The maximum zone-centre phonon frequency without LO shift, density, elastic constant C11 and elastic constant C13 reported here for 8 crystals of space group P-6m2 are calculated values. I obtained them with PET-OMat-S, as implemented in UPET, and list them in the table. The present results do not establish that every crystal considered here can be synthesized. Some of them are known only from calculations.

```
crystal     max. phonon at Γ, no LO shift (cm⁻¹)  density (g/cm³)  C11 (GPa)  C13 (GPa)
Ta2Nb2VN5                                 658.02             10.5     605.62     146.51
Co3NiCu3Ag                                270.22              9.2     243.49      93.50
In2Ag3Au3                                 147.38             12.6     109.35      74.32
Zr7V                                      228.45              6.4     114.90      66.71
Al3Co                                     351.89              4.0     139.25      63.34
Zr3Hf2In                                  181.15              8.9     146.96      56.46
NaLi2CuS2                                 405.00              2.9      62.63      23.91
Rb2HfCdSe4                                239.90              4.5      36.58       7.09
```

I observe a general tendency for the elastic constant C13 to be higher in crystals whose density is higher, with some exceptions. I find a departure from this tendency in In2Ag3Au3 and Ta2Nb2VN5. The density is 12.6 g/cm³ for In2Ag3Au3 and 10.5 g/cm³ for Ta2Nb2VN5, so it is higher for In2Ag3Au3, yet the elastic constant C13 of In2Ag3Au3, 74.32 GPa, is lower than the 146.51 GPa of Ta2Nb2VN5.